**Values of mean nearest-neighbour distance, formation energy and density in crystals that contain nitrogen**

The following table gives calculated mean nearest-neighbour distance, formation energy and density for 21 crystals that contain nitrogen. The calculations used LDA as implemented in CP2K 2026.2. The column for mean atomic mass reflects only the formula of each crystal, not any calculated property.

| crystal | mean atomic mass (u) | mean nearest-neighbour distance (Å) | formation energy (eV/atom) | density (g/cm³) |
|---|---|---|---|---|
| Al2PN (P-4m2) | 24.74 | 2.08 | -0.962 | 2.87 |
| InB7N8 (Imm2) | 18.91 | 1.49 | -0.744 | 3.14 |
| Al6As3P2N (P3m1) | 38.55 | 2.26 | -0.548 | 3.31 |
| Al2BN3 (P3m1) | 17.80 | 1.71 | -1.432 | 3.40 |
| ScAl3N4 (P-43m) | 22.74 | 1.92 | -1.739 | 3.41 |
| Al3BN4 (P-43m) | 18.47 | 1.72 | -1.523 | 3.42 |
| BrN2O (R-3m) | 30.98 | 1.93 | 1.304 | 3.80 |
| MgSi2GeN4 (I-4) | 26.14 | 1.86 | -0.945 | 3.89 |
| Si3Ge2CN8 (Pm) | 25.26 | 1.66 | -0.765 | 4.18 |
| AlSbPN (P3m1) | 48.43 | 2.17 | -0.105 | 4.40 |
| Ga2PN (Amm2) | 46.11 | 1.98 | 0.025 | 4.46 |
| B4AsN3 (P3m1) | 20.02 | 1.60 | -0.638 | 4.52 |
| Sc2AlInN4 (P-4m2) | 35.97 | 2.02 | -1.419 | 4.53 |
| RbYCdN2 (P-4m2) | 62.96 | 2.44 | -0.572 | 4.72 |
| InB3As2N2 (Pmm2) | 40.64 | 1.65 | 0.272 | 4.87 |
| Al3Ga5As5N3 (P3m1) | 52.89 | 2.15 | -0.349 | 4.99 |
| YAlGa2N4 (Pm) | 38.92 | 1.93 | -1.181 | 5.25 |
| As3N5 (Imm2) | 36.85 | 1.81 | 0.443 | 5.58 |
| Y6ScInN8 (C2/m) | 50.33 | 2.35 | -1.904 | 6.25 |
| YScIn2N4 (P-1) | 52.44 | 2.27 | -1.120 | 7.02 |
| Ge2SnN4 (Imma) | 45.71 | 1.94 | -0.217 | 7.11 |

Of all entries, the largest mean nearest-neighbour distance belongs to RbYCdN2 (2.44 Å) and the smallest mean nearest-neighbour distance to InB7N8 (1.49 Å). In most pairs of crystals, the one whose mean atomic mass is higher also has the larger mean nearest-neighbour distance. InB3As2N2 has a higher mean atomic mass than Al2PN (40.64 u against 24.74 u), yet its mean nearest-neighbour distance is smaller, at 1.65 Å against 2.08 Å. As is usual for LDA, the volumes come out slightly too small and the densities correspondingly slightly too large.